Point defects in crystals that contain arsenic: maximum gap near the Fermi level and distance to the site's neighbours

Using VASP and r2SCAN, the maximum gap near the Fermi level and distance to the site's neighbours were calculated for 10 point defects in crystals that contain arsenic. The results are tabulated below.

```
crystal      crystal structure                      defect  max. gap near the Fermi level (eV)  mean distance to neighbours (Å)
Al4GaAs5                    Cm                    12.5% Cd                               1.579                           2.6217
Al2Ga3As2P3                 Cm                      25% Mg                               1.558                           2.5338
Al3Ga2As5                  R3m  In-doped, cell of 30 atoms                               1.438                           2.6047
Al2GaAs3                  P3m1  Si-doped, cell of 24 atoms                               1.365                           2.4191
Al5GaAs6                  P3m1                       5% Si                               1.087                           2.4153
AlInAsP                 Pmn2_1                      25% Sn                               1.054                           2.6427
AlAs               zinc blende                    12.5% Sn                               0.890                           2.6405
In3AsP2                     Cm                    5.56% Ru                               0.387                           2.3116
Ga3InAs2P2                 R3m  Se-doped, cell of 32 atoms                               0.372                           2.6388
YAlAsP                    Pmm2                      25% Si                               0.290                           2.3736
```

No clear relation between the distance to the site's neighbours and the maximum gap near the Fermi level is apparent in this table. AlAs with 12.5% Sn and Se-doped Ga3InAs2P2 have nearly the same distance to the site's neighbours (2.6405 Å and 2.6388 Å) but clearly different maximum gaps near the Fermi level (0.890 eV and 0.372 eV). The 6 crystals that contain gallium have a mean maximum gap near the Fermi level of 1.233 eV, compared with 0.655 eV for the others. The largest maximum gap near the Fermi level in the table belongs to Al4GaAs5 with 12.5% Cd (1.579 eV), and the smallest to YAlAsP with 25% Si (0.290 eV).